## Calculated Debye temperature and effective hole mass of crystals of three elements

Listed below are the Debye temperature and effective hole mass of 18 crystals of three elements, as calculated with PBEsol in VASP.

```
crystal   structure  elastic Debye temperature (K)  hole mass (mₑ)
In4AsP3       P-43m                            278           0.067
InAlSb2         R3m                            231           0.072
Cd3Te2Se      I-4m2                            166           0.124
ZnHgS2       P6_3mc                            226           0.163
SrZn2P2       P-3m1                            376           0.208
Zn4Te3Se       P3m1                            231           0.211
B6Sb5As          Cm                            493           0.212
Ge2PbC3        P3m1                            502           0.253
Sr3MgSe4      Pm-3m                            282           0.304
HfCdN2         P3m1                            356           0.357
B4AsN3        P-43m                           1227           0.378
Ge5SnC6        P31m                            673           0.439
Si2SnC3      P6_3mc                            755           0.563
RbLaSe2        R-3m                            210           0.601
Rb3LiI4       Pm-3m                            119           0.950
K4I3Cl        Pm-3m                            146           1.036
SiGeO4         Cmmm                            906           1.252
BaSiO3         Amm2                            448           1.701
```

No clear connection between Debye temperature and effective hole mass can be seen in these data. At the top end of the effective hole mass range stands BaSiO3 with 1.701 mₑ. The bottom end is In4AsP3 with 0.067 mₑ. A mean effective hole mass of 1.172 mₑ is found for the 3 crystals that contain silicon, and one of 0.358 mₑ for all others.